Results for crystals that contain cadmium, densities of states near the Fermi level

This log entry collects the densities of states near the Fermi level of 6 crystals that contain cadmium, calculated at the RPBE level in GPAW. The geometries used here come from an earlier relaxation with r2SCAN. The mean atomic mass follows from the formula alone and is not an output of the runs.

```
crystal     structure  DOS within 0.2 eV of the Fermi level (states/eV per atom)  mean atomic mass (u)
Cd7Ge          P4/mmm                                                       0.40                107.44
KNbCdWO6        F-43m                                                       0.29                 52.42
Cd7Pb          P4/mmm                                                       0.38                124.26
Cd7Sn          P4/mmm                                                       0.38                113.20
ScCd2     cubic Laves                                                       1.10                 89.93
AlCd7          P4/mmm                                                       0.35                101.73
```

ScCd2 has the highest density of states near the Fermi level of the set, 1.10 states/eV per atom, while the lowest density of states near the Fermi level is that of KNbCdWO6, 0.29 states/eV per atom. For this set, mean atomic mass shows no obvious dependence on density of states near the Fermi level.